**Crystals of space group Cm: effective hole mass and band gap**

Listed below are 9 crystals of space group Cm together with their effective hole mass and band gap. The values come from PBE+D3(BJ) calculations performed in GPAW. The mean atomic mass is not a calculated result but follows directly from the chemical formula.

```json
[
  {"crystal": "AsPBr4N2", "mean atomic mass (u)": 57, "hole mass (mₑ)": 1.89, "band gap (eV)": 2.04},
  {"crystal": "W3MoS8", "mean atomic mass (u)": 75, "hole mass (mₑ)": 0.65, "band gap (eV)": 0.85},
  {"crystal": "WMo2Se4S2", "mean atomic mass (u)": 84, "hole mass (mₑ)": 0.83, "band gap (eV)": 0.81},
  {"crystal": "ZrHf3SeS7", "mean atomic mass (u)": 78, "hole mass (mₑ)": 0.32, "band gap (eV)": 0.62},
  {"crystal": "MoTeSe", "mean atomic mass (u)": 101, "hole mass (mₑ)": 1.47, "band gap (eV)": 0.51},
  {"crystal": "Mo2TeSeS2", "mean atomic mass (u)": 77, "hole mass (mₑ)": 0.84, "band gap (eV)": 0.51},
  {"crystal": "Sn3Se5S", "mean atomic mass (u)": 87, "hole mass (mₑ)": 0.58, "band gap (eV)": 0.46},
  {"crystal": "Bi4Te3S3", "mean atomic mass (u)": 131, "hole mass (mₑ)": 0.31, "band gap (eV)": 0.45},
  {"crystal": "Bi2IBr", "mean atomic mass (u)": 156, "hole mass (mₑ)": 0.51, "band gap (eV)": 0.40}
]
```

Among the crystals listed, AsPBr4N2 has the largest band gap, at 2.04 eV, while Bi2IBr has the smallest, at 0.40 eV. A higher mean atomic mass usually goes with a smaller band gap in this table. A case that does not fit is the comparison of WMo2Se4S2 (mean atomic mass 84 u, band gap 0.81 eV) with Mo2TeSeS2 (mean atomic mass 77 u, band gap 0.51 eV), where the higher mean atomic mass is accompanied by a larger band gap.